# Crystals of space group Pmm2 compared by band gap, mean nearest-neighbour distance and effective electron mass

The following 8 crystals of space group Pmm2 were calculated with rSCAN, using VASP. For each crystal the table shows the band gap, mean nearest-neighbour distance and effective electron mass.

| crystal | band gap (eV) | mean nearest-neighbour distance (Å) | electron mass (mₑ) |
|---|---|---|---|
| Sr2ScNbO6 | 1.7 | 2.103 | 0.976 |
| Ba2ScNbO6 | 1.6 | 2.147 | 0.960 |
| Al3InSbP3 | 1.2 | 2.447 | 0.301 |
| YSc2InN4 | 1.2 | 2.275 | 0.311 |
| ZrHfSe2O2 | 1.0 | 2.229 | 0.279 |
| Al4SbAs2P | 1.0 | 2.444 | 0.289 |
| MgGeCS | 0.8 | 2.105 | 0.385 |
| MgGeSeC | 0.5 | 2.148 | 0.350 |

Sr2ScNbO6 has the largest effective electron mass in the table (0.976 mₑ), and ZrHfSe2O2 the smallest (0.279 mₑ). The mean nearest-neighbour distance and the effective electron mass tend to move in opposite directions here: a larger mean nearest-neighbour distance usually comes with a smaller effective electron mass. Al3InSbP3 and ZrHfSe2O2 go against this trend. Al3InSbP3 has the larger mean nearest-neighbour distance of the two (2.447 Å against 2.229 Å), yet its effective electron mass (0.301 mₑ) is larger than that of ZrHfSe2O2 (0.279 mₑ). Ba2ScNbO6 and MgGeSeC have nearly the same mean nearest-neighbour distance (2.147 Å and 2.148 Å) but clearly different effective electron masses: 0.960 mₑ and 0.350 mₑ.